Volume per atom, basal-plane lattice thermal conductivity at 300 K, minimum direct gap and maximum zone-centre phonon frequency without LO shift for a set of crystals that contain arsenic

We report here the volume per atom, basal-plane lattice thermal conductivity at 300 K, minimum direct gap and maximum zone-centre phonon frequency without LO shift of 6 crystals that contain arsenic. Each value comes from a PBEsol calculation run in the unnamed plane-wave code.

| crystal | structure | volume per atom (Å³) | basal-plane lattice thermal conductivity at 300 K (W/(m K)) | minimum direct gap (eV) | max. phonon at Γ, no LO shift (cm⁻¹) |
|---|---|---|---|---|---|
| Al7Sb6As | R3m | 28.25 | 26.8 | 0.428 | 352.2 |
| Al3GaInAs5 | R3m | 23.82 | 22.9 | 0.470 | 374.2 |
| Al5InAs6 | P3m1 | 23.66 | 28.0 | 1.069 | 377.1 |
| Al3Ga2As5 | I-4m2 | 22.78 | 36.9 | 1.107 | 384.6 |
| AlGa4As2P3 | R3m | 21.17 | 31.9 | 1.102 | 439.3 |
| BeGeAs2 | I-42d | 19.57 | 40.6 | 0.967 | 549.7 |

Sorting the crystals by volume per atom gives exactly the reverse of the order by maximum zone-centre phonon frequency without LO shift, with no exception. At the upper end of the maximum zone-centre phonon frequency without LO shift column stands BeGeAs2 with 549.7 cm⁻¹. At the lower end stands Al7Sb6As with 352.2 cm⁻¹.